In the table, 8 crystals of three elements appear with their minimum optical phonon frequency, elastic constant C11 and elastic constant C13. Each value was calculated with PBEsol in the unnamed plane-wave code.

```
crystal            min. optical phonon at Γ (cm⁻¹)  C11 (GPa)  C13 (GPa)
Ta2CuW (P4/mmm)                              101.8        323     163.69
Ca3MgO4 (P4/mmm)                             -62.6        230      63.24
CoAuSn2 (P-3m1)                               98.6        169      81.42
ThAl8Fe4 (I4/mmm)                            107.0        298      56.81
NbAl2Ir (P4/mmm)                              97.1        291     142.74
ScAlAu (P6_3mc)                               42.3        236      66.84
ZrTiC2 (I4_1/amd)                            228.3        501     116.33
InAuPd2 (P3m1)                                49.4        151     129.01
```

The table showed a tendency for the minimum optical phonon frequency to be higher in crystals whose elastic constant C11 was higher. One exception was Ca3MgO4. Its elastic constant C11 of 230 GPa was higher than the 151 GPa of InAuPd2, but its minimum optical phonon frequency of -62.6 cm⁻¹ was lower than the 49.4 cm⁻¹ of InAuPd2. Reading down the column, we found the highest minimum optical phonon frequency for ZrTiC2 (228.3 cm⁻¹) and the lowest minimum optical phonon frequency for Ca3MgO4 (-62.6 cm⁻¹). In the table of phonon frequencies, a negative value stood for an imaginary frequency, which meant that the structure was not stable in this form.